For 13 films that contain lead I have put together the band gap, electron affinity and ionisation energy below. None of these numbers are measured. They come from LDA calculations run in VASP. The crystal structures themselves had been relaxed beforehand with a different method, PBEsol.

```
crystal,crystal structure,film,band gap (eV),electron affinity (eV),ionisation energy (eV)
PbSnS2(10-10),R-3m,8.3 Å,0.4,4.42,4.78
GeSnPbC(11-20),P3m1,8.1 Å,0.4,4.34,4.71
PbI2(001),rutile,7.1 Å,1.5,4.34,5.86
Pb5Te2Se3(100),C2/m,6.4 Å,0.8,4.13,4.90
GePbSeS(100),Pmn2_1,8.0 Å,0.8,4.04,4.85
Pb5TeSe2S2(100),I4mm,8.6 Å,0.7,4.03,4.72
Pb5SeS4(010),Immm,8.9 Å,0.7,3.90,4.63
SnPb4Se5(110),I4/mmm,12.1 Å,0.6,3.86,4.45
Pb2SeS(11-20),P3m1,4.2 Å,1.2,3.79,4.99
PbSO3(010),P2_1/m,10.6 Å,3.0,3.43,6.45
PbClF(100),P4/nmm,6.1 Å,3.1,3.31,6.46
Pb3SeS2(010),Immm,6.0 Å,1.3,3.31,4.60
CaPbS2(11-20),R-3m,4.1 Å,2.5,2.70,5.22
```

On the whole, the band gap goes up with the ionisation energy: where the ionisation energy is higher, the band gap is mostly larger too. The tendency does not hold for PbSnS2(10-10) and Pb3SeS2(010). Although PbSnS2(10-10) has a higher ionisation energy (4.78 eV against 4.60 eV), its band gap (0.4 eV) is smaller than that of Pb3SeS2(010) (1.3 eV). The 3 crystals that contain tin have a mean band gap of 0.5 eV, the others one of 1.6 eV.